For this table we took 9 films with (101) faces that contain silicon and ran SevenNet-0 calculations in SevenNet 0.13.0 to get their surface energy and mean nearest-neighbour distance.

| crystal | crystal structure | film | surface energy (J/m²) | mean nearest-neighbour distance (Å) |
|---|---|---|---|---|
| SiGePb4(101) | P4/mmm | 8.3 Å | 0.3 | 3.0292 |
| CoNiSi4(101) | P4/mmm | 12.3 Å | 0.8 | 2.2942 |
| PdSi(101) | P4/nmm | 11.3 Å | 1.0 | 2.4447 |
| TaSi2(101) | I4/mmm | 9.1 Å | 1.2 | 2.5928 |
| LaMn2Si2(101) | I4/mmm | 7.5 Å | 1.3 | 2.3954 |
| Th3Si2(101) | P4/mbm | 3.6 Å | 1.3 | 2.8020 |
| SiO2(101) | rutile | 6.8 Å | 1.6 | 1.6535 |
| Hf2Si(101) | I4/mcm | 14.0 Å | 2.1 | 2.7245 |
| Ta2Si(101) | I4/mcm | 3.9 Å | 2.3 | 2.6365 |

SiGePb4(101) stood out with the largest mean nearest-neighbour distance of the set, 3.0292 Å, and SiO2(101) with the smallest mean nearest-neighbour distance, 1.6535 Å. The surface energies and mean nearest-neighbour distances in the table did not line up in any clear way.